Volume per atom and density of crystals of space group F222, calculated values

Here are the calculated volume per atom and density for 7 crystals of space group F222, obtained with PET-OMat-S in UPET. For completeness: the mean atomic mass is derived from the formula alone.

| crystal | mean atomic mass (u) | volume per atom (Å³) | density (g/cm³) |
|---|---|---|---|
| TaVSi4 | 57 | 13.88 | 6.9 |
| ScNbAl2Sb2 | 73 | 19.90 | 6.1 |
| ZnCdP4 | 50 | 21.03 | 4.0 |
| ZnCdAs4 | 80 | 24.45 | 5.4 |
| ZnCdSb4 | 111 | 30.72 | 6.0 |
| ScGeSbTe4 | 107 | 31.09 | 5.7 |
| ZnCdBi4 | 169 | 33.91 | 8.3 |

- ZnCdBi4 has the largest volume per atom in the table (33.91 Å³). The smallest volume per atom belongs to TaVSi4 (13.88 Å³).
- On the whole, the volume per atom is larger where the mean atomic mass is higher.
- An exception is TaVSi4: its mean atomic mass is higher than that of ZnCdP4 (57 u against 50 u), yet its volume per atom is smaller (13.88 Å³ against 21.03 Å³).
- With one element replaced by the next down its group, the volume per atom rises throughout: ZnCdP4 21.03 Å³, ZnCdAs4 24.45 Å³, ZnCdSb4 30.72 Å³, ZnCdBi4 33.91 Å³.